## Calculated density, mean nearest-neighbour distance, minimum direct gap and formation energy of crystals that contain zirconium

For 18 crystals that contain zirconium, the density, mean nearest-neighbour distance, minimum direct gap and formation energy given here were obtained from r2SCAN calculations carried out with VASP.

| crystal | structure | density (g/cm³) | mean nearest-neighbour distance (Å) | minimum direct gap (eV) | formation energy (eV/atom) |
|---|---|---|---|---|---|
| ZrHfO4 | Pban | 8.3 | 2.050 | 4.9 | −3.827 |
| ZrHf2GeO8 | P-42m | 8.4 | 1.952 | 4.5 | −3.377 |
| ZrHfO4 | P2_1 | 8.0 | 2.078 | 4.3 | −3.865 |
| Sr3Zr2HfO9 | Cmmm | 6.0 | 2.226 | 4.3 | −3.637 |
| ZrHfO4 | P2_1/c | 7.3 | 2.083 | 4.2 | −3.816 |
| Zr3Hf2O10 | C2/m | 8.1 | 2.186 | 4.1 | −3.786 |
| BaCaZr2O6 | Cmcm | 5.4 | 2.196 | 4.0 | −3.601 |
| ZrHfTiGeO8 | I-4 | 6.8 | 1.867 | 3.9 | −3.154 |
| Ba2ZrTiO6 | P4mm | 6.0 | 2.152 | 2.8 | −3.515 |
| ZrTiO4 | Pmmn | 5.3 | 1.986 | 2.7 | −3.458 |
| ZrTiO4 | Pmmm | 4.8 | 2.009 | 2.3 | −3.486 |
| Ce3ZrO8 | P4/mmm | 6.9 | 2.304 | 2.2 | −3.737 |
| Zr3TiO8 | P4/mmm | 5.9 | 2.168 | 1.9 | −3.554 |
| KSrZrNbO6 | P4/nmm | 5.0 | 2.174 | 1.4 | −3.208 |
| ZrTeO | half-Heusler | 6.1 | 2.756 | 1.2 | −0.976 |
| Zr2Si3C5 | P3m1 | 4.3 | 1.960 | 1.1 | −0.180 |
| Zr3TiSe8 | Pmm2 | 4.8 | 2.569 | 0.9 | −1.382 |
| ZrSe2 | I4_1/amd | 5.1 | 2.666 | 0.6 | −1.437 |

Among the entries, ZrHf2GeO8 has the highest density at 8.4 g/cm³, while Zr2Si3C5 has the lowest, at 4.3 g/cm³. In general, a larger minimum direct gap goes along with a higher density in this set. The tendency does not hold for every pair. BaCaZr2O6 has the larger minimum direct gap (4.0 eV against 2.2 eV for Ce3ZrO8), yet its density of 5.4 g/cm³ is lower than that of Ce3ZrO8, at 6.9 g/cm³. It should be kept in mind that calculations like these leave open whether all of the crystals can be made, as some exist only on paper.